Results for crystals of space group Fm-3m that contain gallium: density of states near the Fermi level and volume per atom

For 6 crystals of space group Fm-3m that contain gallium, density of states near the Fermi level and volume per atom were calculated with PBEsol in the unnamed plane-wave code and are tabulated below.

| crystal | DOS within 0.2 eV of the Fermi level (states/eV per atom) | volume per atom (Å³) |
|---|---|---|
| Mn3Ga | 1.047 | 11.60 |
| Ca2GaOsO6 | 0.326 | 11.43 |
| Ti2Ga6C | 0.819 | 14.95 |
| Zr2Ga6C | 0.584 | 16.01 |
| Hf2Ga6C | 0.613 | 15.89 |
| Sc6Ga2O | 0.971 | 18.02 |

Here the density of states near the Fermi level and the volume per atom are not clearly related. Values of volume per atom run from 11.43 Å³ (Ca2GaOsO6) up to 18.02 Å³ (Sc6Ga2O).